# Films with (11-20) faces: ionisation energy, electron affinity and minimum direct gap

We calculated the ionisation energy, electron affinity and minimum direct gap of 16 films with (11-20) faces. The method was HSE06@PBE, and the program was GPAW. All calculations start from structures that PBE had already relaxed.

```
crystal           crystal structure    film  ionisation energy (eV)  electron affinity (eV)  minimum direct gap (eV)
Y2O3(11-20)                   P-3m1   9.2 Å                   5.445                    1.31                      4.1
CaHfO2F2(11-20)                 R3m   3.7 Å                   7.090                    1.37                      5.8
NaYO2(11-20)                   R-3m   6.8 Å                   5.477                    1.44                      4.0
K3BrCl2(11-20)                P-6m2   8.9 Å                   6.811                    1.51                      5.3
LaAgO2(11-20)                  R-3m   3.8 Å                   5.755                    1.71                      4.2
Li2HfF6(11-20)                P-31m   7.5 Å                   9.426                    2.64                      6.8
GaAlN2(11-20)                  P3m1   7.9 Å                   6.571                    3.29                      3.3
GaAlP2(11-20)                   R3m   3.9 Å                   6.307                    3.46                      3.0
AlInAsP(11-20)                  R3m   8.2 Å                   5.663                    3.68                      2.1
Zn2CdSe3(11-20)                P3m1   6.2 Å                   6.355                    3.80                      2.6
GaBP2(11-20)                   P3m1   8.8 Å                   5.341                    4.00                      1.7
CdS(11-20)                 wurtzite  10.5 Å                   6.731                    4.18                      2.5
InAlN2(11-20)                   R3m   8.3 Å                   5.934                    4.20                      1.8
MgZnCdO3(11-20)                P3m1  10.1 Å                   6.789                    4.32                      2.5
GaInN2(11-20)                   R3m   5.1 Å                   5.955                    4.54                      1.5
Li2NbBiO6(11-20)                R-3   5.3 Å                   7.997                    5.43                      2.6
```

In this table, the electron affinity mostly falls as the minimum direct gap rises. A few crystals may depart from this. Li2NbBiO6(11-20) and GaBP2(11-20) run against this trend. Li2NbBiO6(11-20) has the larger minimum direct gap (2.6 eV against 1.7 eV). Yet its electron affinity is larger, at 5.43 eV against 4.00 eV. The 3 crystals that contain indium have a mean electron affinity of 4.14 eV. For the others, the mean is 2.96 eV. Of all crystals listed, Li2NbBiO6(11-20) has the largest electron affinity (5.43 eV). Y2O3(11-20) has the smallest electron affinity (1.31 eV).